Listed below are 9 crystals that contain oxygen with their bulk modulus, transverse speed of sound and longitudinal speed of sound, calculated in UPET at the PET-OMat-S level.

```
crystal     structure  bulk modulus (GPa)  transverse speed of sound (km/s)  longitudinal speed of sound (km/s)
VAu4O4          I-42m               92.91                              1.43                               3.399
LaO         rock salt              120.14                              2.57                               4.985
Ta2MnFeO8          Cm              158.58                              3.06                               6.141
HfTaNbVO8        Cmm2              195.83                              3.44                               6.571
ZrMn2SnO6          R3              158.96                              3.57                               6.753
RuWO5            Pmma              231.95                              3.86                               7.182
Al2NiCu3O6       C2/m              155.24                              3.89                               7.048
NbV2SnO8         Immm              179.34                              4.10                               7.492
MnSiO4           Cmmm              237.10                              5.17                               9.333
```

Crystals with a higher transverse speed of sound tend to have a higher longitudinal speed of sound. Al2NiCu3O6 and RuWO5 depart from this tendency. The transverse speed of sound of Al2NiCu3O6 is higher (3.89 km/s against 3.86 km/s), but its longitudinal speed of sound is lower (7.048 km/s against 7.182 km/s). The longitudinal speed of sound is highest for MnSiO4, at 9.333 km/s, and lowest for VAu4O4, at 3.399 km/s.

Some of these crystals exist only on paper. Calculations like these do not show which of them can be made.